Table of density of states near the Fermi level, degree of spin polarisation near the Fermi level and net spin moment per atom for crystals that contain iron

The values in this table are calculated density of states near the Fermi level, degree of spin polarisation near the Fermi level and net spin moment per atom for 9 crystals that contain iron, obtained with LDA as implemented in SIESTA 5.4.2. Geometries were taken from a prior relaxation with PBEsol.

```json
[
  {"crystal": "Fe2MoB4 (Immm)", "DOS within 0.2 eV of the Fermi level (states/eV per atom)": 0.560, "degree of spin polarisation (%)": 60.0, "net moment per atom (μB)": 0.19},
  {"crystal": "FeCo (Cmme)", "DOS within 0.2 eV of the Fermi level (states/eV per atom)": 1.266, "degree of spin polarisation (%)": 54.0, "net moment per atom (μB)": 2.04},
  {"crystal": "Fe2CoNi5 (Pmmm)", "DOS within 0.2 eV of the Fermi level (states/eV per atom)": 0.697, "degree of spin polarisation (%)": 53.8, "net moment per atom (μB)": 1.26},
  {"crystal": "Sr2MnFeO6 (Fm-3m)", "DOS within 0.2 eV of the Fermi level (states/eV per atom)": 0.415, "degree of spin polarisation (%)": 45.0, "net moment per atom (μB)": 0.64},
  {"crystal": "Fe4CoPd (Pm)", "DOS within 0.2 eV of the Fermi level (states/eV per atom)": 0.919, "degree of spin polarisation (%)": 32.1, "net moment per atom (μB)": 2.04},
  {"crystal": "Fe4CoNi (Pm)", "DOS within 0.2 eV of the Fermi level (states/eV per atom)": 1.013, "degree of spin polarisation (%)": 30.2, "net moment per atom (μB)": 2.01},
  {"crystal": "MnFe3Co2 (P-3m1)", "DOS within 0.2 eV of the Fermi level (states/eV per atom)": 1.143, "degree of spin polarisation (%)": 19.2, "net moment per atom (μB)": 2.04},
  {"crystal": "Fe4Ni3 (I4mm)", "DOS within 0.2 eV of the Fermi level (states/eV per atom)": 0.873, "degree of spin polarisation (%)": 16.8, "net moment per atom (μB)": 1.61},
  {"crystal": "FeNiB2 (Amm2)", "DOS within 0.2 eV of the Fermi level (states/eV per atom)": 0.494, "degree of spin polarisation (%)": 1.2, "net moment per atom (μB)": 0.21}
]
```

Splitting the table gives a mean net spin moment per atom of 1.88 μB for the 5 crystals that contain cobalt and 0.66 μB for all others. Crystals with a larger net spin moment per atom mostly have a higher density of states near the Fermi level as well. Compare Sr2MnFeO6 and Fe2MoB4: the net spin moment per atom is 0.64 μB for Sr2MnFeO6 and 0.19 μB for Fe2MoB4, while the density of states near the Fermi level is 0.415 states/eV per atom and 0.560 states/eV per atom. So the crystal with the larger net spin moment per atom here has the lower density of states near the Fermi level.